For 9 crystals of space group I4_1/amd, the band gaps were calculated with HSE06@PBE using GPAW, and the results are collected below. The structures had been relaxed with PBEsol before these calculations. Unlike the calculated columns, the mean atomic mass comes from the formula.

```
crystal,mean atomic mass (u),band gap (eV)
TaBiO4,76,3.940
ZrPbO4,60,2.314
TaInO4,60,4.266
TaGaO4,52,5.737
LuAsO4,52,5.662
TaAlO4,45,5.853
TaBO4,43,5.615
YPO4,31,8.092
ZrCO4,28,6.423
```

Across the table, a larger band gap generally occurs with a lower mean atomic mass. TaGaO4 runs against this trend: its band gap is larger than that of TaBO4 (5.737 eV against 5.615 eV), yet its mean atomic mass is higher (52 u against 43 u). Here the band gap does not rise or fall monotonically along the group: TaBO4 5.615 eV, TaAlO4 5.853 eV, TaGaO4 5.737 eV, TaInO4 4.266 eV.